We calculated the maximum gap near the Fermi level and maximum atomic spin moment of 9 point defects in crystals that contain tantalum with WC. The calculations used SIESTA. The table gives the results. The crystal structures were relaxed with PBEsol beforehand.

```
crystal    crystal structure                                      defect  max. gap near the Fermi level (eV)  max. spin moment of an atom (μB)
TaFePb2O6              Fm-3m                  Zr-doped, cell of 40 atoms                                0.35                               3.9
LiTaO3                   R3c                Ta vacancy, cell of 39 atoms                                2.25                               0.9
MgTa2O6               Pmn2_1                   N-doped, cell of 36 atoms                                1.70                               0.7
TaBO4               I4_1/amd                  Mo-doped, cell of 36 atoms                                1.64                               0.7
CaZrTa2O8                 C2                   W-doped, cell of 24 atoms                                2.67                               0.7
Li2TaNbO6                 R3                  Mo-doped, cell of 40 atoms                                2.42                               0.6
LaTaO4                P2_1/c                Ta vacancy, cell of 23 atoms                                2.39                               0.4
Li5TaO5                 C2/m  Li vacancy (site 1 of 3), cell of 32 atoms                                3.80                               0.1
Ba2LaTaO6                R-3                  Sn-doped, cell of 40 atoms                                3.64                               0.1
```

Maximum gap near the Fermi level and maximum atomic spin moment mostly run in opposite directions. A larger maximum gap near the Fermi level usually comes with a smaller maximum atomic spin moment. An exception is the Ta vacancy in LiTaO3. Its maximum gap near the Fermi level of 2.25 eV is larger than the 1.64 eV of Mo-doped TaBO4. Its maximum atomic spin moment of 0.9 μB is larger than the 0.7 μB of Mo-doped TaBO4.